Values of bulk modulus, transverse speed of sound, band gap and mean nearest-neighbour distance in a set of crystals that contain selenium

All entries in the table come from optB88-vdW calculations in CP2K and give the bulk modulus, transverse speed of sound, band gap and mean nearest-neighbour distance of 14 crystals that contain selenium.

| crystal | structure | bulk modulus (GPa) | transverse speed of sound (km/s) | band gap (eV) | mean nearest-neighbour distance (Å) |
|---|---|---|---|---|---|
| RuSe2 | Pa-3 | 133 | 3.4 | 0.244 | 2.517 |
| TaSe2 | Pa-3 | 106 | 2.1 | 0.000 | 2.633 |
| LiTaSe2 | P6_3/mmc | 73 | 2.5 | 0.705 | 2.647 |
| CdSe | rock salt | 62 | 2.1 | 0.000 | 2.883 |
| Zn3HgSeS3 | P3m1 | 61 | 2.1 | 0.564 | 2.410 |
| Cd3PbSe4 | Pm-3m | 55 | 2.0 | 0.000 | 2.952 |
| CdPbSe2 | P4/mmm | 50 | 1.9 | 0.000 | 3.020 |
| CdPb3Se4 | Pm-3m | 47 | 1.8 | 0.000 | 3.087 |
| CdSe | zinc blende | 46 | 1.6 | 0.393 | 2.691 |
| PbSe | rock salt | 45 | 1.9 | 0.500 | 3.141 |
| Cd4TeSe3 | P-43m | 44 | 1.5 | 0.314 | 2.723 |
| GeSn2Te2Se | P-3m1 | 43 | 2.3 | 0.239 | 3.079 |
| LaTlSe2 | R-3m | 39 | 1.8 | 1.515 | 3.124 |
| LiInSe2 | P-4m2 | 35 | 1.8 | 1.050 | 2.558 |

A higher bulk modulus mostly goes with a higher transverse speed of sound, though not in every case. Exceptions exist. One is CdPbSe2, whose bulk modulus of 50 GPa is higher than the 43 GPa of GeSn2Te2Se, while its transverse speed of sound of 1.9 km/s is lower than the 2.3 km/s of GeSn2Te2Se. Grouping the crystals by whether they contain cadmium gives a mean transverse speed of sound of 1.8 km/s for the 6 that do and 2.2 km/s for the others.